**Volume per atom, maximum zone-centre phonon frequency without LO shift and minimum direct gap of crystals of three elements**

Values of volume per atom, maximum zone-centre phonon frequency without LO shift and minimum direct gap for 7 crystals of three elements are given below. They were computed with the unnamed code using r2SCAN. Mean atomic masses are obtained from the formulas and are independent of the calculations.

| crystal | volume per atom (Å³) | max. phonon at Γ, no LO shift (cm⁻¹) | minimum direct gap (eV) | mean atomic mass (u) |
|---|---|---|---|---|
| NbTlO4 (P2/c) | 12.83 | 775 | 2.8 | 60.2 |
| ZrHfO4 (I-4m2) | 14.18 | 637 | 4.9 | 55.6 |
| YNbO4 (C2/m) | 15.29 | 847 | 4.4 | 41.0 |
| AlGa3P4 (R3m) | 20.33 | 455 | 2.2 | 45.0 |
| ScTlSe2 (R-3m) | 26.16 | 266 | 1.4 | 101.8 |
| Ca4Bi2O (I4/mmm) | 26.45 | 316 | 1.5 | 84.9 |
| MgCd5Te6 (P3m1) | 35.05 | 262 | 1.4 | 112.7 |

Crystals with a higher maximum zone-centre phonon frequency without LO shift tend to have a larger minimum direct gap. One exception: maximum zone-centre phonon frequency without LO shift is 775 cm⁻¹ for NbTlO4 and 637 cm⁻¹ for ZrHfO4, while minimum direct gap is 2.8 eV for NbTlO4 and 4.9 eV for ZrHfO4, so the minimum direct gap of NbTlO4 is smaller despite its higher maximum zone-centre phonon frequency without LO shift. Among the crystals listed, maximum zone-centre phonon frequency without LO shift is highest for YNbO4 and lowest for MgCd5Te6, with 847 cm⁻¹ and 262 cm⁻¹ respectively. For the 4 entries that contain oxygen, the mean maximum zone-centre phonon frequency without LO shift is 644 cm⁻¹. It is 328 cm⁻¹ for all other entries.